Data set of effective hole mass and ionisation energy for single layers

Here you will find calculated values of the effective hole mass and ionisation energy for 8 single layers. The calculations were done with PBEsol in the unnamed code.

\begin{tabular}{lrr}
\hline
crystal & hole mass (mₑ) & ionisation energy (eV) \\
\hline
PtSnSe2S2 & 0.369 & 5.43 \\
InS & 5.035 & 6.41 \\
PbSb2Te4 & 0.307 & 5.10 \\
CrOF & 0.647 & 6.08 \\
NbAgCl6 & 1.507 & 6.61 \\
CrClO & 0.594 & 5.52 \\
ZrHf2Se4S2 & 0.186 & 5.73 \\
RbNbCl6 & 1.209 & 7.60 \\
\hline
\end{tabular}

Crystals with a higher ionisation energy mostly have a larger effective hole mass as well, though not in every case. ZrHf2Se4S2 and PtSnSe2S2 go against this tendency. The ionisation energy of ZrHf2Se4S2 (5.73 eV) is higher than that of PtSnSe2S2 (5.43 eV), yet its effective hole mass (0.186 mₑ) is smaller than the effective hole mass of PtSnSe2S2 (0.369 mₑ). The effective hole mass ranges from 0.186 mₑ for ZrHf2Se4S2 to 5.035 mₑ for InS.